# Density, maximum zone-centre phonon frequency without LO shift and lattice parameter a for a set of crystals of space group P2/m

For 18 crystals of space group P2/m, the density, maximum zone-centre phonon frequency without LO shift and lattice parameter a were calculated with PET-MAD-S 1.6+D3(BJ), using UPET 0.3.1, and are collected in the table below.

```
crystal      density (g/cm³)  max. phonon at Γ, no LO shift (cm⁻¹)   a (Å)
YSc2InN4                 5.9                                 628.3  5.6264
YSc2AlN4                 4.8                                 704.3  5.5172
CaCdI4                   4.9                                 210.9  6.9372
HfSnS4                   5.2                                 338.9  5.9084
MgZnBr4                  4.4                                 287.0  6.2158
Na3Li3I2Cl4              3.0                                 298.5  6.9164
Hf3TiS8                  5.4                                 338.5  5.8134
SnPb3I8                  5.8                                 126.5  7.5093
ScAg2SbS4                5.3                                 283.2  6.6194
CaMgZn4As4               5.3                                 234.1  6.8172
ScSbTeSe2                5.5                                 258.1  6.9941
ZrSnS4                   4.1                                 346.4  5.8918
MgZnCl4                  3.0                                 334.2  5.7695
PtSnS4                   5.9                                 337.9  5.4842
SbAsTeSe2                6.0                                 217.2  6.9677
ScAg2BiS4                6.0                                 288.3  6.6441
Ga2Te2ICl                4.8                                 368.4  5.9989
BiSbTe3                  7.0                                 168.3  7.4745
```

The lattice parameter a mostly runs against the maximum zone-centre phonon frequency without LO shift: crystals with a higher maximum zone-centre phonon frequency without LO shift generally show a smaller lattice parameter a. Compare Ga2Te2ICl with MgZnCl4: the maximum zone-centre phonon frequency without LO shift is higher for Ga2Te2ICl (368.4 cm⁻¹) than for MgZnCl4 (334.2 cm⁻¹), while the lattice parameter a of Ga2Te2ICl (5.9989 Å) is larger than that of MgZnCl4 (5.7695 Å). This is an exception to the tendency. Likewise, the tendency does not hold for Na3Li3I2Cl4 and ScAg2SbS4. Na3Li3I2Cl4 has the higher maximum zone-centre phonon frequency without LO shift of the two (298.5 cm⁻¹, while ScAg2SbS4 has 283.2 cm⁻¹), and yet its lattice parameter a (6.9164 Å) is larger than that of ScAg2SbS4 (6.6194 Å).